This table holds calculated values, not measured ones: the density and mean nearest-neighbour distance of 9 crystals that contain tellurium, obtained with SG4 in VASP 6.6.1. I did not calculate the mean atomic mass. It comes directly from the chemical formula.

| crystal | density (g/cm³) | mean atomic mass (u) | mean nearest-neighbour distance (Å) |
|---|---|---|---|
| MgTe (zinc blende) | 3.794 | 76 | 2.78 |
| MgHgTe2 (P-4m2) | 5.885 | 120 | 2.79 |
| Bi5As3Te6 (Pm) | 8.012 | 145 | 2.90 |
| Bi4Te3 (C2/m) | 8.690 | 174 | 3.09 |
| Ga2TeSe2 (I4_1md) | 5.052 | 85 | 2.45 |
| Bi3As5Te6 (Pm) | 7.564 | 126 | 2.83 |
| Bi2TeO6 (Cmce) | 8.849 | 71 | 2.07 |
| InCdAsTe (R3m) | 5.753 | 107 | 2.67 |
| Al2CuAgTe4 (I-4) | 5.415 | 92 | 2.60 |

As a tendency, the mean nearest-neighbour distance and the mean atomic mass rise together in this table. MgTe and Al2CuAgTe4 go against this: with 2.78 Å against 2.60 Å, MgTe has the larger mean nearest-neighbour distance, while its mean atomic mass (76 u) is lower than that of Al2CuAgTe4 (92 u). Of all the crystals here, Bi4Te3 has the largest mean nearest-neighbour distance (3.09 Å), while Bi2TeO6 has the smallest (2.07 Å). Compare MgTe with MgHgTe2. With 2.78 Å and 2.79 Å, the two are almost alike in mean nearest-neighbour distance, yet the mean atomic mass is 76 u for MgTe and 120 u for MgHgTe2.